## A computational survey of band gaps in crystals that contain bismuth

Calculated values of the band gaps are presented for 9 crystals that contain bismuth. The calculations were carried out with VASP 6.6.1 at the r2SCAN+D4 level. The crystal structures had previously been relaxed with PBE+D3(BJ). The column for mean atomic mass is taken from the formula and is not a result of the calculations.

```
crystal     structure  mean atomic mass (u)  band gap (eV)
BiClO            Pnma                  86.8            3.5
BiSeCl           Pnma                 107.8            2.0
BiSbS3            R3m                  85.4            0.6
Bi2Sb2Te5S         Pm                 133.2            0.4
BiSbTe3           R3m                 142.7            0.2
BiSbSe3           R3m                 113.5            0.1
BiSbTe4         P-6m2                 140.2            0.0
Bi4Te3S3         C2/m                 131.5            0.0
Bi5SbSe6         P3m1                 136.7            0.0
```

No steady trend in the band gap is found for BiSbS3 0.6 eV, BiSbSe3 0.1 eV, BiSbTe3 0.2 eV, whose members differ by one element from the same group. A higher mean atomic mass is, for the most part, accompanied by a smaller band gap. BiSbTe3 and Bi4Te3S3 run counter to this tendency. The mean atomic mass of BiSbTe3 (142.7 u) exceeds that of Bi4Te3S3 (131.5 u), whereas the band gap of BiSbTe3 (0.2 eV) is larger than that of Bi4Te3S3 (0.0 eV). BiClO and BiSbS3 have nearly the same mean atomic mass (86.8 u and 85.4 u) but clearly different values of the band gap (3.5 eV and 0.6 eV). Averaged over the 6 crystals that contain antimony, the band gap is 0.2 eV. For the other crystals the mean is 1.8 eV.